### A table of calculated density of states near the Fermi level, distance to the site's neighbours, maximum atomic spin moment and change in volume per atom for point defects in crystals that contain aluminium

Calculations with PBEsol in the unnamed plane-wave code gave the density of states near the Fermi level, distance to the site's neighbours, maximum atomic spin moment and change in volume per atom for 6 point defects in crystals that contain aluminium, which are tabulated below.

```
crystal    crystal structure                      defect  DOS within 0.4 eV of the Fermi level (states/eV per atom)  mean distance to neighbours (Å)  max. spin moment of an atom (μB)  change in volume (%)
Al2Cu3Pt5               C2/m  Co-doped, cell of 30 atoms                                                      0.541                           2.6316                              1.59                -1.116
NbAl3                 I4/mmm                    11.1% Mn                                                      0.180                           2.7704                              2.04                -1.027
Al2Pt           antifluorite  Fe-doped, cell of 48 atoms                                                      0.422                           2.4475                              0.95                -0.699
MnAlCo2              Heusler  Fe-doped, cell of 32 atoms                                                      0.616                           2.4248                              2.65                -0.012
AlNi3             Cu3Au type                    11.1% Ge                                                      0.947                           2.4845                              0.23                 0.058
AlRu               CsCl type  Ir-doped, cell of 32 atoms                                                      0.836                           2.5859                              0.37                 0.576
```

Of the crystals listed, Ir-doped AlRu had the largest change in volume per atom (0.576 %) and Co-doped Al2Cu3Pt5 the smallest (-1.116 %). In general, a higher density of states near the Fermi level went together with a larger change in volume per atom, although not in every case. Against this tendency, the density of states near the Fermi level of Co-doped Al2Cu3Pt5 (0.541 states/eV per atom) exceeded that of NbAl3 with 11.1% Mn (0.180 states/eV per atom), while the change in volume per atom of Co-doped Al2Cu3Pt5, at -1.116 %, was smaller than that of NbAl3 with 11.1% Mn, at -1.027 %.